### Calculated ionisation energy and electron affinity for films with (001) faces that contain silicon

This table lists the ionisation energy and electron affinity of 6 films with (001) faces that contain silicon. The values were calculated with LDA in VASP. These calculations start from structures that had already been relaxed with PBEsol.

| crystal | crystal structure | film | ionisation energy (eV) | electron affinity (eV) |
|---|---|---|---|---|
| SiGeO4(001) | P-42_1m | 16.7 Å | 6.7 | 5.806 |
| SiGe(001) | Pmma | 5.5 Å, H-capped | 5.3 | 3.565 |
| CaMgSi(001) | Pnma | 12.4 Å | 2.8 | 2.706 |
| SiO2(001) | P4_12_12 | 5.3 Å | 8.0 | 4.654 |
| Si3Ge2(001) | C2/m | 5.3 Å, H-capped | 5.4 | 3.290 |
| Si(001) | diamond | 10.9 Å, H-capped | 5.1 | 4.048 |

Among these crystals, the ionisation energy is highest for SiO2(001), with 8.0 eV. It is lowest for CaMgSi(001), with 2.8 eV. The electron affinity and the ionisation energy seem to rise together. There may be exceptions to this. One exception can be seen when Si(001) is compared with Si3Ge2(001). Si(001) has the larger electron affinity, 4.048 eV against 3.290 eV. But its ionisation energy is lower, 5.1 eV against 5.4 eV.